### Table of shear modulus, elastic constant C13, density and elastic constant C11: crystals of space group I-4m2

Using UPET at the PET-OMat-S level, I obtained the shear modulus, elastic constant C13, density and elastic constant C11 of 11 crystals of space group I-4m2, as listed below.

| crystal | shear modulus (GPa) | C13 (GPa) | density (g/cm³) | C11 (GPa) |
|---|---|---|---|---|
| SiGe9 | 44 | 37 | 4.81 | 123.83 |
| ZrPtRuSi2 | 85 | 112 | 9.30 | 290.78 |
| In5As2P3 | 29 | 41 | 4.90 | 99.08 |
| Cs2RbGa9 | 21 | 14 | 5.06 | 59.81 |
| MnFePd2 | 45 | 87 | 9.31 | 169.88 |
| Li2NiCuO4 | 77 | 67 | 4.80 | 246.83 |
| Mn3SeS2 | 19 | 44 | 3.60 | 82.26 |
| In5Sb3As2 | 20 | 32 | 5.37 | 74.39 |
| NiPtSi | 40 | 165 | 11.03 | 247.86 |
| SrNiAgAs2 | 24 | 54 | 6.68 | 108.49 |
| SrGaCuP2 | 24 | 32 | 4.82 | 141.11 |

- I find the highest shear modulus for ZrPtRuSi2 (85 GPa) and the lowest for Mn3SeS2 (19 GPa).
- Crystals with a higher shear modulus mostly have a higher elastic constant C11 as well.
- One counterexample is Cs2RbGa9 compared with Mn3SeS2. Its shear modulus is higher (21 GPa versus 19 GPa), while its elastic constant C11 is lower (59.81 GPa versus 82.26 GPa).